Gap between filled and empty levels, maximum atomic spin moment and outward shift of the neighbours for a set of point defects in crystals that contain oxygen

The following table gives calculated values for 15 point defects in crystals that contain oxygen: the gap between filled and empty levels, maximum atomic spin moment and outward shift of the neighbours, obtained with r2SCAN in VASP.

```
crystal    crystal structure                                                                 defect  gap between filled and empty levels (eV)  max. spin moment of an atom (μB)  mean outward shift of neighbours (Å)
BPO4                     I-4                                      B-on-P antisite, cell of 30 atoms                                     1.479                              0.41                                 −0.10
ZrHf3O8                 Amm2                             Hf vacancy (site 1 of 2), cell of 23 atoms                                     0.979                              0.68                                  0.03
Na2Sb4O11               R-3c                                           Na vacancy, cell of 33 atoms                                     0.025                              0.13                                  0.05
Sr3P2O8                 R-3m                             Sr vacancy (6-fold site), cell of 51 atoms                                     0.031                              0.12                                  0.06
SiGeO4                  Cmmm                                           Ge vacancy, cell of 23 atoms                                     0.000                              0.58                                  0.08
Li2O                    R-3m  Li vacancy, +1.6% biaxial strain in the (111) plane, cell of 23 atoms                                     0.000                              0.19                                  0.09
Si2GeSnO8               Cmm2                             Si vacancy (site 2 of 2), cell of 23 atoms                                     0.000                              0.54                                  0.13
Ta8Ag2O21               C2/m                              O vacancy (site 6 of 8), cell of 30 atoms                                     0.086                              0.67                                  0.17
ZnSnO3                   R32                                           Sn vacancy, cell of 39 atoms                                     0.000                              0.38                                  0.17
TaAgO3                  R-3c                                           Ta vacancy, cell of 39 atoms                                     0.100                              0.36                                  0.17
MoPO5                   P4/n                                            P vacancy, cell of 27 atoms                                     0.000                              0.14                                  0.20
LiRuBi2O6                 R3                             Bi vacancy (site 1 of 2), cell of 29 atoms                                     0.000                              1.63                                  0.24
Mg2Hf3O8              P6_3mc                                           Hf vacancy, cell of 25 atoms                                     0.884                              0.62                                  0.24
SrBi2O6                P-31m                                    Sr-on-Bi antisite, cell of 27 atoms                                     0.232                              0.39                                  0.25
CdO                 wurtzite                                           Cd vacancy, cell of 35 atoms                                     0.000                              0.31                                  0.31
```

The largest maximum atomic spin moment belongs to the Bi vacancy in LiRuBi2O6, at 1.63 μB. The smallest maximum atomic spin moment belongs to the Sr vacancy in Sr3P2O8, at 0.12 μB. Sorting the crystals by maximum atomic spin moment leaves the gap between filled and empty levels without any clear order, so the two appear unrelated in this set. Although the Hf vacancy in ZrHf3O8 and the O vacancy in Ta8Ag2O21 are nearly equal in maximum atomic spin moment, 0.68 μB against 0.67 μB, they differ clearly in gap between filled and empty levels, 0.979 eV against 0.086 eV.